Crystals that contain antimony: minimum optical phonon frequency, maximum zone-centre phonon frequency without LO shift and density of states near the Fermi level

This table holds minimum optical phonon frequency, maximum zone-centre phonon frequency without LO shift and density of states near the Fermi level of 13 crystals that contain antimony. None of it is measured. I calculated everything with PBEsol in VASP.

| crystal | min. optical phonon at Γ (cm⁻¹) | max. phonon at Γ, no LO shift (cm⁻¹) | DOS within 0.2 eV of the Fermi level (states/eV per atom) |
|---|---|---|---|
| GaInSbN (P4/mmm) | -343.23 | 261.6 | 0.57 |
| GaInSbP (P4mm) | 19.72 | 287.1 | 0.34 |
| LaCuSb2 (P4/nmm) | 39.83 | 178.8 | 0.31 |
| GaBSbP3 (P3m1) | 40.75 | 653.6 | 0.31 |
| AlSbP2 (R3m) | 50.42 | 476.9 | 0.15 |
| Al4SbPN2 (Pmm2) | 50.64 | 592.9 | 0.14 |
| CaAlCuSb2 (P3m1) | 54.12 | 313.6 | 0.11 |
| InAu2Sb (P-6m2) | 56.92 | 163.1 | 0.33 |
| AuPdSnSb (P3m1) | 65.69 | 187.4 | 0.40 |
| InNi2Sb (Heusler) | 74.81 | 153.1 | 0.52 |
| CuPdSb2 (P-3m1) | 93.75 | 221.7 | 0.39 |
| MgHgSb (half-Heusler) | 95.44 | 142.4 | 0.62 |
| AlSb (P4/mmm) | 122.50 | 172.3 | 0.53 |

A higher maximum zone-centre phonon frequency without LO shift tends to go with a lower density of states near the Fermi level, though not in every case. GaInSbN and InAu2Sb go against this. GaInSbN has the higher maximum zone-centre phonon frequency without LO shift (261.6 cm⁻¹ against 163.1 cm⁻¹), yet its density of states near the Fermi level is higher: 0.57 states/eV per atom against 0.33 states/eV per atom. Averaged over the 4 crystals that contain aluminium, the density of states near the Fermi level is 0.23 states/eV per atom. For the others it is 0.42 states/eV per atom. MgHgSb has the highest density of states near the Fermi level in the table, 0.62 states/eV per atom. CaAlCuSb2 has the lowest, 0.11 states/eV per atom.

I report imaginary phonon frequencies as negative numbers here. Any such entry shows that the structure is not stable as given.